## Effective electron mass and band gap for crystals that contain copper

The following effective electron mass and band gap of 6 crystals that contain copper come from calculations I ran in the unnamed code with r2SCAN. Before these calculations, I relaxed all structures with PBE.

| crystal | electron mass (mₑ) | band gap (eV) |
|---|---|---|
| Sc2Al3CuO8 (P1) | 0.58 | 2.2 |
| Al3Ga2CuO8 (P1) | 0.53 | 0.6 |
| CuAg3Cl4 (R-3m) | 0.29 | 0.4 |
| CuAg3I4 (R-3m) | 0.28 | 0.7 |
| CuAg3Br4 (R-3m) | 0.21 | 0.5 |
| Li4CuAgAs2 (R3m) | 0.04 | 0.3 |

- I find the largest value of effective electron mass for Sc2Al3CuO8, 0.58 mₑ, and the smallest for Li4CuAgAs2, 0.04 mₑ.
- On the whole, the band gap rises with the effective electron mass, though not for every pair.
- Al3Ga2CuO8 and CuAg3I4 go against this: Al3Ga2CuO8 has the larger effective electron mass of the two (0.53 mₑ against 0.28 mₑ), yet its band gap is smaller (0.6 eV against 0.7 eV).
- I find no consistent direction in effective electron mass as one element moves down its group: CuAg3Cl4 0.29 mₑ, CuAg3Br4 0.21 mₑ, CuAg3I4 0.28 mₑ.

Whether all of these crystals can be made is not something these calculations show. Some of them exist only on paper.